Films with (110) faces: electron affinity, ionisation energy and minimum direct gap

Calculations with PBE, run in CP2K 2026.2, supply the electron affinity, ionisation energy and minimum direct gap of the 14 films with (110) faces in the table. All calculations start from structures that r2SCAN had already relaxed.

| crystal | crystal structure | film | electron affinity (eV) | ionisation energy (eV) | minimum direct gap (eV) |
|---|---|---|---|---|---|
| InAgSe2(110) | I-42d | 6.4 Å | 4.2 | 5.673 | 1.450 |
| InAgS2(110) | I-42d | 4.2 Å | 4.0 | 6.068 | 2.237 |
| GaCuS2(110) | I-42d | 9.4 Å | 3.9 | 5.349 | 1.420 |
| ZrCoBi(110) | half-Heusler | 11.0 Å | 3.9 | 4.011 | 0.215 |
| ScNiSb(110) | half-Heusler | 4.3 Å | 3.4 | 3.836 | 0.486 |
| Ge(110) | diamond | 6.1 Å, H-capped | 3.4 | 4.589 | 1.517 |
| Si3Ge(110) | Cmcm | 6.3 Å, H-capped | 3.3 | 4.838 | 1.574 |
| LuPO4(110) | I4_1/amd | 4.8 Å | 3.2 | 7.452 | 4.294 |
| SiO2(110) | I-42d | 5.3 Å | 3.1 | 7.576 | 4.508 |
| Ba2YTaO6(110) | Fm-3m | 6.0 Å | 2.9 | 4.978 | 2.122 |
| LaSO(110) | Cmce | 5.4 Å | 1.8 | 3.836 | 2.071 |
| Rb2Se(110) | antifluorite | 23.0 Å | 1.8 | 3.329 | 1.625 |
| RbBr(110) | rock salt | 9.9 Å | 1.7 | 5.424 | 3.712 |
| LiF(110) | rock salt | 12.9 Å | 1.0 | 7.137 | 6.178 |

SiO2(110) has the highest ionisation energy in the table, 7.576 eV, and Rb2Se(110) the lowest, 3.329 eV. Crystals with a larger minimum direct gap tend to have a higher ionisation energy as well. Compare LaSO(110) with GaCuS2(110): the minimum direct gap of LaSO(110), 2.071 eV, exceeds that of GaCuS2(110), 1.420 eV, yet the ionisation energy of LaSO(110), 3.836 eV, is lower than the 5.349 eV of GaCuS2(110). A further exception involves Ba2YTaO6(110) and InAgSe2(110). The minimum direct gap of Ba2YTaO6(110) is larger than that of InAgSe2(110) (2.122 eV versus 1.450 eV), but the ionisation energy of Ba2YTaO6(110), at 4.978 eV, is lower than the 5.673 eV of InAgSe2(110).